## Change in volume per atom, distance to the site's neighbours and gap between filled and empty levels of silicon-doped crystals that contain germanium, as calculated

Each row is one of 10 silicon-doped crystals that contain germanium, and the columns give the change in volume per atom, distance to the site's neighbours and gap between filled and empty levels. The numbers are calculated, using PBEsol as implemented in GPAW.

\begin{tabular}{lrrrrr}
\hline
crystal & crystal structure & defect & change in volume (\%) & mean distance to neighbours (Å) & gap between filled and empty levels (eV) \\
\hline
Ge7Sn & Cm & Si-doped, cell of 32 atoms & -0.5 & 2.445 & 0.00 \\
Ge & P6\_3/mmc & Si-doped, cell of 36 atoms & -0.4 & 2.420 & 0.00 \\
ZnGeAs2 & I-42d & Si-doped, +3\% biaxial strain in the (001) plane, cell of 32 atoms & -0.3 & 2.409 & 0.00 \\
Ga2GeS & I-42d & Si-doped, cell of 32 atoms & -0.3 & 2.397 & 0.72 \\
Ge3SnSe8 & P-4 & Si-doped, cell of 24 atoms & -0.5 & 2.288 & 1.37 \\
GeSeS & I2\_12\_12\_1 & Si-doped, cell of 36 atoms & -0.4 & 2.215 & 1.60 \\
GeB12C2 & Cm & Si-doped, cell of 30 atoms & 3.0 & 2.119 & 0.00 \\
MgZnGe2O6 & R3 & Si-doped, cell of 40 atoms & -1.2 & 1.821 & 3.10 \\
GeO2 & P4\_2/mnm & Si-doped, cell of 24 atoms & -2.1 & 1.820 & 1.76 \\
Ge3N4 & Fd-3m & Si-doped, cell of 28 atoms & -1.5 & 1.815 & 1.98 \\
\hline
\end{tabular}

If you sort by gap between filled and empty levels, the distance to the site's neighbours tends to drop as you go along. It is a tendency, not a strict rule. Si-doped Ga2GeS and Si-doped GeB12C2 go against the trend. Si-doped Ga2GeS has the larger gap between filled and empty levels of the two (0.72 eV versus 0.00 eV), but its distance to the site's neighbours of 2.397 Å is larger than the 2.119 Å we get for Si-doped GeB12C2.